## Point defects in crystals that contain titanium compared by distance to the site's neighbours, change in volume per atom, substitution energy and density of states near the Fermi level

What follows is a table of distance to the site's neighbours, change in volume per atom, substitution energy and density of states near the Fermi level for 9 point defects in crystals that contain titanium, all of it calculated with PBE in VASP.

| crystal | crystal structure | defect | mean distance to neighbours (Å) | change in volume (%) | substitution energy (eV) | DOS within 0.4 eV of the Fermi level (states/eV per atom) |
|---|---|---|---|---|---|---|
| ZrTi3Si4 | Cmc2_1 | As-doped, cell of 32 atoms | 2.64 | 0.419 | 0.407 | 0.42 |
| TiSi | Pnma | Ni-doped, cell of 32 atoms | 2.57 | -0.730 | 2.116 | 0.50 |
| ZrHfTi2N4 | P2/m | Pb-doped, cell of 32 atoms | 2.44 | 3.112 | 7.624 | 0.40 |
| HfTiCN | P4/mmm | Bi-doped, cell of 32 atoms | 2.40 | 3.853 | 7.848 | 0.28 |
| HfTiSiC | Pmc2_1 | P-doped, cell of 32 atoms | 2.32 | 2.450 | -1.217 | 0.39 |
| Ti3WC4 | R-3m | Mg-doped, cell of 32 atoms | 2.24 | 0.721 | 3.814 | 0.26 |
| HfTiN | Cmmm | O-doped, cell of 24 atoms | 2.21 | 0.018 | -1.406 | 0.48 |
| LiTi2O4 | spinel | Ag-doped, cell of 28 atoms | 2.17 | 3.686 | 4.210 | 0.37 |
| LiTiO2 | I4_1/amd | Hf-doped, cell of 32 atoms | 2.09 | 2.546 | -0.249 | 0.31 |

Ni-doped TiSi has the highest density of states near the Fermi level here (0.50 states/eV per atom), while Mg-doped Ti3WC4 sits at the other end with 0.26 states/eV per atom. Crystals with a higher density of states near the Fermi level mostly turn out to have a smaller change in volume per atom.

Pb-doped ZrHfTi2N4 and Mg-doped Ti3WC4 break the pattern. With 0.40 states/eV per atom, Pb-doped ZrHfTi2N4 has the higher density of states near the Fermi level (against 0.26 states/eV per atom for Mg-doped Ti3WC4), while its change in volume per atom of 3.112 % is larger than the 0.721 % of Mg-doped Ti3WC4. The 3 crystals that contain carbon have a mean density of states near the Fermi level of 0.31 states/eV per atom, the others one of 0.41 states/eV per atom. All defects here are neutral, and I give their energies for atoms exchanged with the pure elements.